This table lists the degree of spin polarisation near the Fermi level, volume per atom, maximum atomic spin moment and density of states near the Fermi level of 7 crystals of space group P-6, calculated with PBEsol in VASP 6.6.1. Some of these crystals exist only on paper, and calculations of this kind can't say whether all of them can be made.

| crystal | degree of spin polarisation (%) | volume per atom (Å³) | max. spin moment of an atom (μB) | DOS within 0.2 eV of the Fermi level (states/eV per atom) |
|---|---|---|---|---|
| Nb3Co3SiGe2 | 8.20 | 13.57 | 0.07 | 0.88 |
| Mn3Pd3AsP2 | 23.57 | 13.94 | 3.27 | 0.74 |
| Pd3Ru3Si2Ge | 0.60 | 13.99 | 0.07 | 0.94 |
| Ti3V3Si2Ge | 27.04 | 14.29 | 0.42 | 1.06 |
| Lu3Mn3Ga2Si | 45.08 | 17.22 | 2.54 | 0.91 |
| SmLuCl6 | 99.98 | 23.10 | 5.08 | 1.07 |
| EuLuCl6 | 98.76 | 23.17 | 6.16 | 0.95 |

Crystals with a higher degree of spin polarisation near the Fermi level tend to have a larger volume per atom as well. Not every pair fits. The degree of spin polarisation near the Fermi level of Nb3Co3SiGe2 is higher than that of Pd3Ru3Si2Ge (8.20 % against 0.60 %), and still the volume per atom of Nb3Co3SiGe2 is smaller (13.57 Å³ against 13.99 Å³). The 3 crystals that contain lutetium have a mean volume per atom of 21.16 Å³, the others one of 13.95 Å³.